Listed here are 14 crystals that contain palladium together with their maximum zone-centre phonon frequency without LO shift, Young's modulus, density of states near the Fermi level and bulk modulus, which were obtained from PBEsol calculations in the unnamed plane-wave code.

```
crystal	max. phonon at Γ, no LO shift (cm⁻¹)	Young's modulus (GPa)	DOS within 0.2 eV of the Fermi level (states/eV per atom)	bulk modulus (GPa)
PdRh2 (Immm)	213.1	320.81	1.73	263.07
TaPdSi (P-62m)	390.0	272.95	0.79	222.11
Ni7Pd (Fm-3m)	321.0	261.90	1.60	221.58
Ti2PdSi2 (P4/mbm)	477.3	258.18	0.52	169.51
Ni2Pd3PtSi3 (Amm2)	404.1	185.62	0.22	211.19
Ni2Pd4Si3 (Amm2)	388.0	175.76	0.23	206.60
PdRuGe (half-Heusler)	256.4	148.68	0.78	193.67
Fe4Co3Pd (Im-3m)	326.4	138.47	1.03	212.04
In3NiPd (P3m1)	202.5	130.32	0.31	110.16
ZnPdRuPb (P4mm)	186.4	116.67	0.43	150.56
Pd3Se2 (R32)	223.2	95.02	0.35	108.31
In4CoPd (P4/mmm)	195.7	89.69	0.61	96.46
ThPd (Pnma)	139.8	59.88	0.86	112.46
InAuPdGe (P3m1)	169.7	37.27	0.40	106.86
```

At the upper end of the range of maximum zone-centre phonon frequency without LO shift lies Ti2PdSi2 with 477.3 cm⁻¹, and at the lower end ThPd with 139.8 cm⁻¹. In most cases, a higher maximum zone-centre phonon frequency without LO shift goes together with a higher Young's modulus.

An exception is Ni2Pd4Si3: its maximum zone-centre phonon frequency without LO shift (388.0 cm⁻¹) is higher than that of PdRh2 (213.1 cm⁻¹), yet its Young's modulus, 175.76 GPa, is lower than that of PdRh2 (320.81 GPa). On average, crystals that contain silicon (4 of them) show a maximum zone-centre phonon frequency without LO shift of 414.9 cm⁻¹, and the others one of 223.4 cm⁻¹. For Ni7Pd and Fe4Co3Pd, the maximum zone-centre phonon frequency without LO shift is nearly identical (321.0 cm⁻¹ and 326.4 cm⁻¹), whereas the Young's modulus differs markedly (261.90 GPa and 138.47 GPa).